The 11 crystals of space group R3m that contain germanium in the table are listed with their lattice parameter a and elastic constant C33. These were obtained from calculations with PBE in CP2K.

```
crystal	a (Å)	C33 (GPa)
GeSnPb2	4.664	55.51
SiGePb2	4.491	76.57
Si3Ge3Sn4	4.266	100.81
SiGe2Pb	4.244	91.31
SiGe7Sn2	4.195	114.40
GePb2C	4.165	88.38
SiGe9	4.065	130.47
Ge3C	3.683	200.81
Hf2GeSn	3.674	169.47
MgGeN2	3.256	275.29
ZnGeN2	3.238	286.07
```

In most cases, a crystal whose lattice parameter a is larger has a lower elastic constant C33. Compare Si3Ge3Sn4 with GePb2C: the lattice parameter a is 4.266 Å and 4.165 Å, so Si3Ge3Sn4 has the larger lattice parameter a. The elastic constant C33 of Si3Ge3Sn4 (100.81 GPa) is nevertheless higher than that of GePb2C (88.38 GPa). The elastic constant C33 ranges from 55.51 GPa for GeSnPb2 to 286.07 GPa for ZnGeN2. Averaged over the 4 crystals that contain lead, the elastic constant C33 is 77.94 GPa. Averaged over the others, it is 182.47 GPa.